For 6 crystals of space group Pmm2 that contain selenium, the table gives the lattice parameter a and formation energy. These are calculated values, obtained with LDA in GPAW 26.7.0.

| crystal | a (Å) | formation energy (eV/atom) |
|---|---|---|
| Zn4TeSe2S | 3.96 | −0.64 |
| NaTiSeS | 3.87 | −1.05 |
| Cd3HgTe2Se2 | 4.41 | −0.38 |
| Cd2Hg2Te2SeS | 4.37 | −0.32 |
| CdSnTeSe | 4.28 | −0.32 |
| ZnCdTeSe | 4.20 | −0.47 |

Crystals with a larger lattice parameter a mostly have a higher formation energy as well, though the trend is not strict. One exception is Cd3HgTe2Se2, with a lattice parameter a of 4.41 Å and a formation energy of −0.38 eV/atom, compared with CdSnTeSe, with a lattice parameter a of 4.28 Å and a formation energy of −0.32 eV/atom. Its lattice parameter a is larger, but its formation energy is lower. Averaged over the 3 crystals that contain sulfur, the formation energy is −0.67 eV/atom. For the rest of the table it is −0.39 eV/atom.